## Calculated mean nearest-neighbour distance, ionisation energy and minimum direct gap of films with (001) faces that contain oxygen

Calculated mean nearest-neighbour distance, ionisation energy and minimum direct gap are given below for 17 films with (001) faces that contain oxygen. All values were obtained with PBEsol using VASP.

```
crystal        crystal structure                     film  mean nearest-neighbour distance (Å)  ionisation energy (eV)  minimum direct gap (eV)
TiMoN2O2(001)               C2/m                   12.6 Å                                 1.84                    6.43                      1.6
La2SO6(001)                 C2/c                   11.9 Å                                 1.85                    4.91                      4.1
MgTa2O6(001)            P4_2/mnm                    9.2 Å                                 1.89                    7.59                      2.6
ScNbO4(001)                 P2/c                    7.6 Å                                 1.91                    6.52                      2.8
Zn2Te3O8(001)               C2/c                   17.3 Å                                 1.92                    5.86                      3.3
HfTiO4(001)                 P2/c                    5.0 Å                                 1.92                    6.07                      2.8
TaNO(001)                 P2_1/c                    5.1 Å                                 1.94                    6.93                      1.9
ZnSb2O6(001)            P4_2/mnm                   14.0 Å                                 1.97                    7.12                      0.7
HfO2(001)                   Pbca                    5.0 Å                                 2.00                    7.38                      3.2
HfSnO4(001)               P2_1/c                    8.0 Å                                 2.00                    6.60                      2.3
HfTiSeO3(001)                  –   7 Å, Se at the surface                                 2.03                    6.05                      1.4
In2O3(001)                  C2/c                   10.6 Å                                 2.04                    6.33                      1.4
Mg3Ge2O5(001)                  –  10 Å, Ge at the surface                                 2.07                    5.08                      2.5
LaScO3(001)                 Pnma                   11.3 Å                                 2.12                    5.57                      3.6
ZnO(001)               rock salt                    6.4 Å                                 2.12                    5.13                      2.2
Sr2TiO4(001)              I4/mmm                    6.3 Å                                 2.15                    4.06                      2.0
Ba2ZnO3(001)                C2/c                   12.4 Å                                 2.16                    4.16                      2.5
```

The minimum direct gap ranges from 0.7 eV for ZnSb2O6(001) to 4.1 eV for La2SO6(001). The mean nearest-neighbour distance shows no obvious dependence on the minimum direct gap across the table.